**Calculated density, mean nearest-neighbour distance and formation energy of crystals of space group P6_3mc**

Each row of the table is one of 8 crystals of space group P6_3mc. The columns give density, mean nearest-neighbour distance and formation energy, calculated with PET-OMAD-S and the program UPET 0.3.1.

| crystal | density (g/cm³) | mean nearest-neighbour distance (Å) | formation energy (eV/atom) |
|---|---|---|---|
| LiBeSb | 4.624 | 2.54 | -0.2800 |
| LiGaGe | 4.886 | 2.59 | -0.2939 |
| Ga3As2P | 4.949 | 2.40 | -0.3303 |
| ScCdGe | 6.649 | 2.75 | -0.3834 |
| GaIn3N4 | 6.779 | 2.03 | -0.1466 |
| TaSiC2 | 7.917 | 1.96 | 0.0760 |
| LaAuGe | 9.809 | 2.78 | -0.9325 |
| LuAuSn | 12.293 | 2.82 | -0.7736 |

The mean nearest-neighbour distance ranges from 1.96 Å for TaSiC2 to 2.82 Å for LuAuSn. So LuAuSn has the largest value, and TaSiC2 has the smallest. A tendency appears when we sort by the formation energy. As the formation energy becomes higher, the mean nearest-neighbour distance mostly becomes smaller. LiBeSb and Ga3As2P run against this tendency. Although LiBeSb has the higher formation energy (-0.2800 eV/atom, compared with -0.3303 eV/atom for Ga3As2P), its mean nearest-neighbour distance of 2.54 Å is larger than the 2.40 Å of Ga3As2P.